Calculated degree of spin polarisation near the Fermi level, lattice parameter a and net spin moment per atom of crystals of space group Im-3m that contain cobalt

Using GPAW at the PBE level, we calculated the degree of spin polarisation near the Fermi level, lattice parameter a and net spin moment per atom of 6 crystals of space group Im-3m that contain cobalt. The results are tabulated below.

```
crystal,degree of spin polarisation (%),a (Å),net moment per atom (μB)
Al3FeCo4,92,5.7091,0.625
Fe4Co3Ni,71,5.7017,2.125
TiAl3Co4,52,5.7751,0.105
HfAl3Co4,48,5.8963,0.113
Fe5Co3,17,5.7051,2.306
CoRu7,3,6.0613,0.580
```

At 6.0613 Å, the lattice parameter a of CoRu7 is the largest in the set. At the other end, Fe4Co3Ni has a lattice parameter a of 5.7017 Å. The lattice parameter a and the net spin moment per atom broadly move in opposite directions: crystals with a larger lattice parameter a mostly show a smaller net spin moment per atom. Compare CoRu7 with TiAl3Co4: the former has the larger lattice parameter a, at 6.0613 Å against 5.7751 Å, but its net spin moment per atom of 0.580 μB is larger than the 0.105 μB of TiAl3Co4.